Calculated density and mean nearest-neighbour distance for crystals that contain bismuth

Let's look at 13 crystals that contain bismuth. We use UPET with PET-OMat-S to calculate their density and mean nearest-neighbour distance, and the table sums them up. We work out the mean atomic mass from the formula, so it isn't a result of the calculations.

| crystal | structure | density (g/cm³) | mean nearest-neighbour distance (Å) | mean atomic mass (u) |
|---|---|---|---|---|
| InAu10Bi | C2 | 16.479 | 2.90 | 191 |
| Bi2TeO2 | I4/mmm | 9.236 | 2.58 | 116 |
| SnBi | CsCl type | 9.179 | 3.38 | 164 |
| InBi | CsCl type | 9.034 | 3.38 | 162 |
| BiSbO4 | P-4m2 | 8.333 | 2.20 | 66 |
| BaBi2 | Cmcm | 7.985 | 3.39 | 185 |
| LaIn2BiO6 | P-3m1 | 7.041 | 2.20 | 67 |
| GaInBi2 | P3m1 | 6.730 | 2.85 | 151 |
| NaTiSnBiO6 | R3 | 6.487 | 2.08 | 49 |
| SrMgCdBiSb | P3m1 | 5.754 | 3.04 | 111 |
| Ga2In2BiAs3 | P3m1 | 5.742 | 2.62 | 100 |
| AlGaBiAs | I2_12_12_1 | 5.605 | 2.58 | 95 |
| Li2NbBiO6 | Amm2 | 4.423 | 1.95 | 41 |

The density runs from 4.423 g/cm³ for Li2NbBiO6 up to 16.479 g/cm³ for InAu10Bi. When the mean atomic mass goes up, the density mostly goes up with it. BaBi2 breaks this: its mean atomic mass is 185 u against 116 u for Bi2TeO2, so it has the higher mean atomic mass, yet its density of 7.985 g/cm³ is lower than the 9.236 g/cm³ of Bi2TeO2. Compare BaBi2 with Bi2TeO2. The atoms of BaBi2 are heavier, but each one also gets more space: 38.49 Å³ against 20.77 Å³. Since density is the mean atomic mass divided by the volume per atom, that extra space is what makes BaBi2 the less dense one.